### Results for crystals that contain yttrium: densities of states near the Fermi level

Below are the densities of states near the Fermi level of 10 crystals that contain yttrium. They were calculated with VASP 6.6.1, using LDA. These calculations started from structures that had already been relaxed with PBEsol. Unlike the other columns, the mean atomic mass was obtained from the formula alone.

```
crystal   structure  DOS within 0.2 eV of the Fermi level (states/eV per atom)  mean atomic mass (u)
Y2Mg3In3      P-6m2                                                      0.660                    74
YCuAs2       P4/nmm                                                      0.249                    76
LaYCuS4        I4mm                                                      0.160                    60
YZrFe4        F-43m                                                      0.960                    67
Y3Si2I        P-3m1                                                      0.331                    75
KYCuO3         Imm2                                                      0.159                    40
CaY2CrO6        R-3                                                      0.564                    37
YCdPt2P      P4/nmm                                                      0.438                   124
Y2In3Cd3      P-6m2                                                      0.553                   107
YCu2Ge2      I4/mmm                                                      0.228                    72
```

YZrFe4 had the highest density of states near the Fermi level in the table (0.960 states/eV per atom), and KYCuO3 had the lowest density of states near the Fermi level (0.159 states/eV per atom). No clear relation between mean atomic mass and density of states near the Fermi level was seen in this table. Averaged over the 4 crystals that contain copper, the density of states near the Fermi level was 0.199 states/eV per atom. For the remaining crystals the mean was 0.584 states/eV per atom. The calculations did not settle whether every crystal listed can be made. Some are known only on paper.